## Calculated density of states near the Fermi level and work function of films with (110) faces

This table gives calculated density of states near the Fermi level and work function for 14 films with (110) faces. The calculations used LDA and were run in CP2K 2026.2. For the relaxation of the structures, which was done first, PBEsol was used.

```
crystal         crystal structure                     film  DOS within 0.2 eV of the Fermi level (states/eV per atom)  work function (eV)
Mn2CoNi(110)               P4/mmm                    4.0 Å                                                      1.176               4.366
Ti2AlMo(110)              Heusler                    6.7 Å                                                      1.123               4.736
LaNi2SiGe(110)               I4mm                    4.1 Å                                                      0.782               3.913
TiCo2Sn(110)              Heusler                    6.4 Å                                                      0.718               4.571
MnCdCoSi(110)                P4mm                    7.8 Å                                                      0.689               4.650
Al3CoNi2(110)              P4/mmm                    8.0 Å                                                      0.651               4.885
CoSi2(110)               fluorite                    3.8 Å                                                      0.642               4.965
TiVGe4(110)                  F222                    6.4 Å                                                      0.612               4.455
NiCuSe2S2(110)               P2/m                    5.8 Å                                                      0.600               5.139
ZrTiSi4(110)                 F222                    6.4 Å                                                      0.552               4.221
AlNi(110)               CsCl type                    6.1 Å                                                      0.532               4.827
MgIn(110)                  P4/mmm                   18.3 Å                                                      0.415               4.165
ScP(110)                rock salt                    7.4 Å                                                      0.228               4.412
AlB3P4C8(110)                   –  11 Å, Al at the surface                                                      0.131               4.645
```

Among these crystals, NiCuSe2S2(110) shows the largest work function (5.139 eV), while LaNi2SiGe(110) shows the smallest (3.913 eV). Within this set, the work function does not follow the density of states near the Fermi level in any recognizable way.